Lattice parameter c, density and volume per atom for crystals of space group I-42d that contain sulfur

CP2K was used with PBE+D3 to calculate the lattice parameter c, density and volume per atom of the 6 crystals of space group I-42d that contain sulfur tabulated below. Mean atomic masses are included for reference and are derived from the formulae, not from the calculations.

```json
[
  {"crystal": "AgGaS2", "c (Å)": 10.4624, "density (g/cm³)": 4.7, "mean atomic mass (u)": 60.4, "volume per atom (Å³)": 21.447},
  {"crystal": "ZnBi2S4", "c (Å)": 8.2966, "density (g/cm³)": 5.6, "mean atomic mass (u)": 87.4, "volume per atom (Å³)": 26.063},
  {"crystal": "CdBi2S4", "c (Å)": 8.2310, "density (g/cm³)": 5.9, "mean atomic mass (u)": 94.1, "volume per atom (Å³)": 26.379},
  {"crystal": "GaCuS2", "c (Å)": 10.5448, "density (g/cm³)": 4.4, "mean atomic mass (u)": 49.3, "volume per atom (Å³)": 18.721},
  {"crystal": "SnS2", "c (Å)": 10.5226, "density (g/cm³)": 3.7, "mean atomic mass (u)": 60.9, "volume per atom (Å³)": 27.412},
  {"crystal": "CuInS2", "c (Å)": 11.1161, "density (g/cm³)": 4.7, "mean atomic mass (u)": 60.6, "volume per atom (Å³)": 21.301}
]
```

The largest volume per atom in the table belongs to SnS2 (27.412 Å³), and the smallest to GaCuS2 (18.721 Å³). Sorting the table by volume per atom shows that the mean atomic mass is mostly higher where the volume per atom is larger, though not in every case. The trend does not hold for AgGaS2 and CuInS2. Although AgGaS2 has the larger volume per atom of the two (21.447 Å³ versus 21.301 Å³), its mean atomic mass of 60.4 u is lower than that of CuInS2 (60.6 u).